Crystals of space group Cm and their density, band gap, formation energy and mean nearest-neighbour distance

The table that follows gathers 14 crystals of space group Cm together with their density, band gap, formation energy and mean nearest-neighbour distance. The values are not measured but calculated, with r2SCAN as implemented in VASP.

```
crystal,density (g/cm³),band gap (eV),formation energy (eV/atom),mean nearest-neighbour distance (Å)
Nb3V2N5,7.5,0.00,-1.34,2.14
Si5Sn3,4.1,0.00,0.23,2.48
TaNbBiAs,11.5,0.00,-0.15,2.67
Al2In4Sb3N3,5.6,0.00,-0.28,2.25
Hf2TiNbO8,6.6,0.00,-3.46,2.01
AlCuAg2,8.4,0.00,-0.04,2.61
Ag2HgSiTe3O,6.2,0.54,-0.39,2.29
Al3InSe6,4.7,1.13,-0.86,2.44
AlGa2BP4,3.5,1.17,-0.42,2.17
MgZn6CdO8,5.5,1.28,-1.74,1.98
ZrSnPb2S6,4.9,1.49,-0.83,2.48
Mg5PbTe2Se4,4.2,2.18,-1.13,2.63
LaYSc3BiO9,6.0,3.59,-3.31,2.15
HfAl4Si2GeO14,4.5,4.67,-3.07,1.72
```

- The formation energy ranges from -3.46 eV/atom for Hf2TiNbO8 to 0.23 eV/atom for Si5Sn3.
- On the whole, crystals with a larger mean nearest-neighbour distance also have a higher formation energy, although the rule is not without exceptions.
- I note an exception in Mg5PbTe2Se4 and Al2In4Sb3N3. Although Mg5PbTe2Se4 has a larger mean nearest-neighbour distance (2.63 Å) than Al2In4Sb3N3 (2.25 Å), its formation energy of -1.13 eV/atom is lower than the -0.28 eV/atom found for Al2In4Sb3N3.